# Table of ionisation energy, electron affinity and band gap for films that contain silicon

Listed below are the ionisation energy, electron affinity and band gap of 11 films that contain silicon. The numbers come from calculations with LDA as the method and GPAW as the code. All calculations start from structures that were relaxed earlier with r2SCAN.

| crystal | crystal structure | film | ionisation energy (eV) | electron affinity (eV) | band gap (eV) |
|---|---|---|---|---|---|
| SiO2(0001) | P3_221 | 12.7 Å | 8.37 | 4.42 | 3.950 |
| Si3N4(0001) | P6_3/m | 5.9 Å | 6.40 | 4.07 | 2.330 |
| CdSiTeC(11-20) | R3m | 5.8 Å | 5.43 | 4.75 | 0.685 |
| TiSi3C4(11-20) | P3m1 | 6.3 Å | 5.15 | 4.10 | 1.051 |
| Si6GeC(010) | Cm | 3.7 Å | 5.12 | 4.44 | 0.681 |
| SiC(10-10) | wurtzite | 13.3 Å, H-capped | 5.06 | 2.57 | 2.483 |
| Si2Sn(100) | I-4m2 | 4.1 Å, H-capped | 4.94 | 3.67 | 1.275 |
| Si2Ge(11-20) | P3m1 | 5.8 Å, H-capped | 4.75 | 3.24 | 1.513 |
| SiGe2(100) | C2/m | 5.9 Å, H-capped | 4.57 | 3.05 | 1.523 |
| SiGe(110) | zinc blende | 15.9 Å, H-capped | 4.40 | 3.53 | 0.875 |
| Si4GeSn(010) | Imm2 | 6.0 Å, H-capped | 4.20 | 3.20 | 1.000 |

The ionisation energy spans from 4.20 eV for Si4GeSn(010) to 8.37 eV for SiO2(0001). Crystals with a larger electron affinity tend to have a higher ionisation energy as well. SiGe(110) and SiC(10-10) go against this tendency: SiGe(110) has the larger electron affinity (3.53 eV against 2.57 eV), yet its ionisation energy is lower, 4.40 eV against 5.06 eV. Likewise, the electron affinity of Si6GeC(010) is larger than that of Si3N4(0001), with 4.44 eV against 4.07 eV, while the ionisation energy of Si6GeC(010) is lower, at 5.12 eV against 6.40 eV. If only the 5 crystals that contain germanium are taken, the mean ionisation energy is 4.61 eV. For the crystals that remain it is 5.89 eV.